Computed maximum shift of a host atom, outward shift of the neighbours and defect formation energy for a set of point defects in crystals that contain magnesium

We report the maximum shift of a host atom, outward shift of the neighbours and defect formation energy of 10 point defects in crystals that contain magnesium. Every value results from a calculation with PET-OMat-S in UPET 0.3.1.

| crystal | crystal structure | defect | max. shift of a host atom (Å) | mean outward shift of neighbours (Å) | defect formation energy (eV) |
|---|---|---|---|---|---|
| MgZn3Se2S2 | P3m1 | Mg vacancy, cell of 31 atoms | 0.16 | -0.13 | 4.07 |
| LiMg14Zr | Amm2 | Mg vacancy (site 2 of 7), cell of 31 atoms | 0.03 | -0.01 | 0.94 |
| Mg4ZrSi2SnN8 | P1 | N vacancy (site 8 of 8), cell of 31 atoms | 0.07 | 0.02 | 4.04 |
| Na2MgZnAs2 | P-4m2 | Na-on-Mg antisite, −2% biaxial strain in the (001) plane, cell of 24 atoms | 0.08 | 0.03 | 1.18 |
| Mg2AlIN2 | I-4m2 | N vacancy, cell of 29 atoms | 0.22 | 0.07 | 2.82 |
| Mg2Si | antifluorite | Mg-on-Si antisite, cell of 24 atoms | 0.08 | 0.08 | 2.54 |
| Sr4MgZnN4 | Cmmm | N vacancy (next to 1 Mg), cell of 29 atoms | 0.16 | 0.09 | 0.89 |
| BaMg2Zn2Si3 | P-4m2 | Zn vacancy, cell of 31 atoms | 0.21 | 0.10 | 0.82 |
| MgZrInC | P-6m2 | Zr vacancy, cell of 31 atoms | 0.21 | 0.14 | 5.01 |
| SrMg2N2 | P-3m1 | Mg vacancy, cell of 29 atoms | 0.25 | 0.20 | 3.65 |

The largest outward shift of the neighbours belongs to the Mg vacancy in SrMg2N2 (0.20 Å) and the smallest outward shift of the neighbours to the Mg vacancy in MgZn3Se2S2 (-0.13 Å). The outward shift of the neighbours and the maximum shift of a host atom follow a common trend: where the outward shift of the neighbours is larger, the maximum shift of a host atom is usually larger too. Compared with the Mg vacancy in MgZn3Se2S2, the N vacancy in Mg4ZrSi2SnN8 has a larger outward shift of the neighbours (0.02 Å against -0.13 Å), yet a smaller maximum shift of a host atom (0.07 Å against 0.16 Å), contrary to the trend. We consider only neutral defects, and their energies use the pure elements as reference for added or removed atoms.